Calculated distance to the site's neighbours, substitution energy and density of states near the Fermi level for point defects in crystals that contain tin

Recorded below are the distance to the site's neighbours, substitution energy and density of states near the Fermi level of 19 point defects in crystals that contain tin. Every value was calculated with r2SCAN+rVV10 using the unnamed code.

| crystal | crystal structure | defect | mean distance to neighbours (Å) | substitution energy (eV) | DOS within 0.4 eV of the Fermi level (states/eV per atom) |
|---|---|---|---|---|---|
| La5Sn3O | I4/mcm | Cl-doped, cell of 36 atoms | 2.740 | 3.43 | 0.819 |
| LaNi2SiSn | I4mm | As-doped, cell of 25 atoms | 2.427 | −0.51 | 0.659 |
| CoSn2 | I4/mcm | Pb-doped, cell of 24 atoms | 3.156 | 0.59 | 0.490 |
| CaLiSn | P-6m2 | Ni-doped, cell of 36 atoms | 2.671 | 1.33 | 0.476 |
| Sn3Te4 | R-3m | As-doped, cell of 28 atoms | 2.988 | 0.75 | 0.455 |
| CoCuSn4 | P4/mmm | Fe-doped, cell of 24 atoms | 2.649 | 0.59 | 0.446 |
| NiCuPd4Sn2 | Pmmm | Zn-doped, cell of 32 atoms | 2.747 | 0.18 | 0.425 |
| Ir5Sn7 | I4mm | Ru-doped, cell of 36 atoms | 2.730 | 0.33 | 0.374 |
| SiSnTe | P4/nmm | Se-doped, cell of 24 atoms | 2.850 | −0.42 | 0.363 |
| Au2PdSn3 | R-3c | Ni-doped, cell of 24 atoms | 2.697 | 0.77 | 0.352 |
| PtSn2 | fluorite | Au-doped, cell of 24 atoms | 2.857 | 1.35 | 0.345 |
| AuSn | NiAs type | Fe-doped, cell of 32 atoms | 2.744 | 0.77 | 0.328 |
| CuSn | NiAs type | Au-doped, cell of 32 atoms | 2.737 | −0.23 | 0.284 |
| InAg6Sn | Pmm2 | Hg-doped, cell of 32 atoms | 3.009 | −0.06 | 0.279 |
| TaSnSe4 | P-3m1 | Bi-doped, cell of 24 atoms | 2.823 | 1.47 | 0.210 |
| GeSn6C5 | P3m1 | As-doped, cell of 36 atoms | 2.591 | 0.11 | 0.209 |
| Ge2SnSb2Te6 | R3m | Cu-doped, cell of 33 atoms | 2.546 | 0.08 | 0.159 |
| CdCu2SnTe2Se2 | Fmm2 | Ag-doped, cell of 32 atoms | 2.678 | 0.15 | 0.114 |
| SnO | P4/nmm | Co-doped, cell of 32 atoms | 1.990 | 1.31 | 0.035 |

No clear relation between the distance to the site's neighbours and the density of states near the Fermi level appears in this table. Similar values of distance to the site's neighbours need not imply similar values of density of states near the Fermi level: Cl-doped La5Sn3O and Ni-doped Au2PdSn3 have 2.740 Å and 2.697 Å, but 0.819 states/eV per atom and 0.352 states/eV per atom. No crystal in the table exceeds Cl-doped La5Sn3O in density of states near the Fermi level (0.819 states/eV per atom), and none falls below Co-doped SnO (0.035 states/eV per atom). The defects are neutral, and their energies refer to atoms exchanged with the pure elements.